Calculated values of estimated Vickers hardness, Debye temperature and Poisson's ratio for 17 crystals that contain aluminium follow. Method: LDA. Program: CP2K.

```
crystal,structure,estimated Vickers hardness (GPa),elastic Debye temperature (K),Poisson's ratio
AlIn2Sb2As,P3m1,4,237,0.288
Al2InSbAs2,P3m1,5,288,0.280
Al2GaSb2As,Imm2,5,307,0.255
Al4Sb3As,P3m1,5,309,0.266
Al2In2SbAsP2,Pmm2,5,314,0.281
Al2In2SbP3,Pm,5,323,0.286
Al3GaSb2As2,Cmm2,6,325,0.256
AlGaSbP,P3m1,5,333,0.268
Al2SbAs,R3m,5,335,0.260
AlGa2As3,I-4m2,7,357,0.247
AlGa2SbP2,P3m1,6,364,0.263
AlGaAsP,I2_12_12_1,7,416,0.253
Al3AsP2,P3m1,7,485,0.263
Al3AsP2,I-4m2,7,485,0.263
Al3AsP2,Imm2,7,485,0.263
Al3BAs2P2,Pmm2,8,499,0.256
AlB2AsP2,I-4m2,14,698,0.200
```

For AlIn2Sb2As the Poisson's ratio is 0.288, the highest Poisson's ratio listed. For AlB2AsP2 it is 0.200, the lowest Poisson's ratio listed. In most cases, the estimated Vickers hardness is lower where the Poisson's ratio is higher.

Al3AsP2 (P3m1) has a higher Poisson's ratio than Al2GaSb2As (0.263 against 0.255). Its estimated Vickers hardness is nevertheless higher: 7 GPa against 5 GPa. Mean Poisson's ratio: 0.284 for the 4 crystals that contain indium, 0.255 for the rest.

Whether each crystal can actually be made is not settled by these calculations. Some are known only on paper.